The following table gives calculated lattice parameter a and formation energy for 8 crystals with the rock-salt structure. The calculations used rVV10 and were carried out in the unnamed code. Note for newcomers: the mean atomic mass column comes from the chemical formula, not from the calculations.

```
crystal,mean atomic mass (u),a (Å),formation energy (eV/atom)
BN,12.41,3.5282,0.6234
SiC,20.05,4.0759,0.6048
MgO,20.15,4.2524,-2.9171
CdO,64.20,4.7809,-1.1928
SrO,51.81,5.1920,-2.9815
MgSe,51.64,5.5310,-1.2428
GeSe,75.80,5.7371,-0.2585
PbSe,143.09,6.2423,-0.5801
```

The largest lattice parameter a in the table belongs to PbSe, and the smallest lattice parameter a belongs to BN. In most rows, a larger lattice parameter a is paired with a higher mean atomic mass. Treat this as a tendency, not a rule. MgSe and CdO go against this tendency. The lattice parameter a of MgSe (5.5310 Å) is larger than that of CdO (4.7809 Å), yet its mean atomic mass (51.64 u) is lower than the mean atomic mass of CdO (64.20 u). Splitting the table by whether the crystals contain selenium gives a mean lattice parameter a of 5.8368 Å for those 3 crystals and 4.3659 Å for the rest.